This table holds calculated electron affinity, ionisation energy and band gap for 17 films that contain oxygen. The method was r2SCAN, and the program VASP. The crystal structures had been relaxed beforehand with a different method, PBEsol.

| crystal | crystal structure | film | electron affinity (eV) | ionisation energy (eV) | band gap (eV) |
|---|---|---|---|---|---|
| Rh2O3(0001) | R-3c | 6.9 Å | 4.5 | 5.0 | 0.544 |
| Zr3W2O10(110) | – | 7 Å, W at the surface | 4.5 | 5.2 | 0.792 |
| CdO(110) | zinc blende | 7.2 Å | 5.0 | 5.9 | 0.871 |
| Zn2SO(110) | P4/mmm | 9.5 Å | 4.5 | 5.6 | 1.072 |
| Ta2O5(010) | Cmmm | 19.5 Å | 4.5 | 5.9 | 1.333 |
| NiWO4(001) | P2/c | 7.4 Å | 5.4 | 6.9 | 1.456 |
| LiGaO2(001) | I4_1/amd | 6.4 Å | 4.0 | 5.9 | 1.903 |
| MgGaInO4(11-20) | R3m | 8.4 Å | 3.9 | 6.2 | 2.317 |
| MgO2(11-20) | R-3m | 4.8 Å | 1.9 | 4.4 | 2.515 |
| Li2CdSiO4(100) | C2/m | 9.6 Å | 0.6 | 3.1 | 2.515 |
| TaNbO5(010) | P2_1/m | 5.7 Å | 3.8 | 6.4 | 2.664 |
| HfTiO4(010) | P2_12_12 | 10.1 Å | 3.8 | 7.1 | 3.235 |
| Al2SiGeO7(010) | Cm | 7.8 Å | 4.2 | 7.8 | 3.568 |
| ZrO2(100) | Pca2_1 | 7.9 Å | 3.6 | 7.6 | 4.057 |
| NbGaO4(100) | C2/m | 6.0 Å | 3.8 | 7.9 | 4.077 |
| SiO2(0001) | P3_121 | 5.4 Å | 4.5 | 8.6 | 4.145 |
| CaSO4(110) | F-43m | 6.0 Å | 1.9 | 7.8 | 5.935 |

- In general, the ionisation energy is higher where the band gap is larger.
- An exception is found in Li2CdSiO4(100) and CdO(110): the band gap of Li2CdSiO4(100) is larger (2.515 eV against 0.871 eV), but its ionisation energy of 3.1 eV is lower than the 5.9 eV of CdO(110).
- Among these crystals the ionisation energy is highest for SiO2(0001) (8.6 eV) and lowest for Li2CdSiO4(100) (3.1 eV).